Calculated gap between filled and empty levels and maximum atomic spin moment of point defects in crystals that contain tellurium

For 6 point defects in crystals that contain tellurium, the gap between filled and empty levels and maximum atomic spin moment given here were obtained from HSE06 calculations carried out with VASP 6.6.1. Each structure entered these calculations after a prior relaxation with LDA.

| crystal | crystal structure | defect | gap between filled and empty levels (eV) | max. spin moment of an atom (μB) |
|---|---|---|---|---|
| Sb2TeSe2 | – | 12.5% Si, sheet | 0.230 | 0.17 |
| TaAu3Te2S2 | Cmm2 | Br-doped, −0.8% biaxial strain in the (010) plane, cell of 32 atoms | 0.021 | 0.18 |
| BaTe | rock salt | H interstitial, cell of 33 atoms | 0.879 | 0.19 |
| Al2CdTe4 | I-4 | Sb-doped, cell of 35 atoms | 0.753 | 0.22 |
| Cd2TeSe | P3m1 | Bi-doped, cell of 36 atoms | 0.239 | 0.26 |
| Mg3MnTe4 | P-4m2 | H interstitial, cell of 33 atoms | 2.200 | 4.35 |

There is a general tendency for the gap between filled and empty levels to be larger in crystals whose maximum atomic spin moment is larger. Bi-doped Cd2TeSe and the H interstitial in BaTe go against this: Bi-doped Cd2TeSe has the larger maximum atomic spin moment of the two (0.26 μB against 0.19 μB), yet its gap between filled and empty levels is smaller (0.239 eV against 0.879 eV).